## Crystals of space group C2, calculated degree of spin polarisation near the Fermi level, lattice parameter b and lattice parameter c

Table lists 8 crystals of space group C2 with degree of spin polarisation near the Fermi level, lattice parameter b and lattice parameter c, calculated with rev-vdW-DF2 in VASP.

| crystal | degree of spin polarisation (%) | b (Å) | c (Å) |
|---|---|---|---|
| LiVP2Se6 | 100.0 | 10.9163 | 6.900 |
| VAgP2Se6 | 99.9 | 11.0629 | 6.917 |
| VCuP2S6 | 98.5 | 10.2590 | 6.543 |
| VCuP2Se6 | 94.6 | 10.8579 | 6.821 |
| MnCrP2S6 | 91.9 | 10.2162 | 6.560 |
| NiSiP2Se6 | 39.7 | 10.8964 | 6.776 |
| MnNiSb2S6 | 15.7 | 10.7798 | 6.332 |
| CrNiAs2Se6 | 11.8 | 11.1825 | 6.424 |

Crystals with a larger lattice parameter c mostly have a higher degree of spin polarisation near the Fermi level as well. Counterexample: lattice parameter c of NiSiP2Se6 is larger than that of VCuP2S6 (6.776 Å, 6.543 Å), yet the degree of spin polarisation near the Fermi level of NiSiP2Se6 is lower (39.7 %, 98.5 %). Range of degree of spin polarisation near the Fermi level: from 11.8 % for CrNiAs2Se6 to 100.0 % for LiVP2Se6.

These calculations do not show whether all of these crystals can be made. Some exist only on paper.